Computed density and lattice parameter a across a set of crystals of space group Pmmm that contain nitrogen

Listed here are 13 crystals of space group Pmmm that contain nitrogen together with their density and lattice parameter a, which were obtained from PBEsol calculations in VASP 6.6.1. As for the mean atomic mass, it is fixed by the formula and does not depend on the calculations.

| crystal | mean atomic mass (u) | density (g/cm³) | a (Å) |
|---|---|---|---|
| Ti2NClF2 | 31 | 3.8 | 3.03 |
| Ti2Nb2CN3 | 42 | 6.9 | 3.06 |
| ZrNb7N8 | 53 | 8.3 | 3.11 |
| Nb2CN | 53 | 8.2 | 3.13 |
| Sc4GaInN6 | 37 | 5.5 | 3.17 |
| YSc5N6 | 33 | 4.7 | 3.21 |
| Sc2InN3 | 41 | 5.8 | 3.21 |
| ScInN2 | 47 | 6.6 | 3.24 |
| YIn3N4 | 61 | 7.8 | 3.34 |
| InBi3N4 | 100 | 10.6 | 3.51 |
| Mn3Ga2Co3N2 | 51 | 8.3 | 3.70 |
| Sn2INF4 | 57 | 4.2 | 4.04 |
| Sr2Tl2PN | 105 | 6.4 | 4.50 |

In most cases, a larger lattice parameter a goes together with a higher mean atomic mass. Compared with ZrNb7N8, YSc5N6 has a larger lattice parameter a (3.21 Å vs. 3.11 Å) and still a lower mean atomic mass (33 u vs. 53 u), contrary to the trend. Splitting the table into the 3 crystals that contain niobium and the rest gives mean values of lattice parameter a of 3.10 Å and 3.50 Å, respectively.

Calculations of this kind do not show whether all of these crystals can be made, and some of them exist only on paper.